Calculated density, volume per atom and band gap of crystals that contain aluminium

Using VASP 6.6.1, RPBE calculations were carried out for 10 crystals that contain aluminium. The table holds their calculated density, volume per atom and band gap.

| crystal | structure | density (g/cm³) | volume per atom (Å³) | band gap (eV) |
|---|---|---|---|---|
| Al2PN | P-4m2 | 2.681 | 15.32 | 0.000 |
| Al2BN3 | I-4m2 | 3.235 | 9.14 | 3.042 |
| ScAlN2 | P4/nmm | 4.002 | 10.37 | 0.361 |
| AlGaAsN | P-6m2 | 4.378 | 17.60 | 0.000 |
| AlInAs2 | P-4m2 | 4.475 | 27.06 | 0.434 |
| AlInO3 | P6_3/mmc | 5.477 | 11.51 | 2.074 |
| ScAl2BiO6 | I-42m | 6.339 | 10.58 | 2.638 |
| AlBiO3 | P6_3/mmc | 7.025 | 13.43 | 1.463 |
| Hf3Ti3Al2Au | Amm2 | 8.819 | 19.46 | 0.000 |
| Hf3Ti3Al2Pt | Amm2 | 8.921 | 19.19 | 0.000 |

AlInAs2 had the largest volume per atom, at 27.06 Å³, and Al2BN3 the smallest, at 9.14 Å³. Crystals with a larger band gap mostly had a smaller volume per atom. An exception appeared between AlInAs2 and Al2PN. The band gap was 0.434 eV for AlInAs2 and 0.000 eV for Al2PN, but the volume per atom was 27.06 Å³ and 15.32 Å³, so the volume per atom of AlInAs2 was larger. Likewise, AlInO3 showed the larger band gap (2.074 eV, compared with 0.361 eV for ScAlN2), while its volume per atom was larger (11.51 Å³, compared with 10.37 Å³). Averaged over the 3 crystals that contain oxygen, the volume per atom was 11.84 Å³, against 16.88 Å³ for the rest.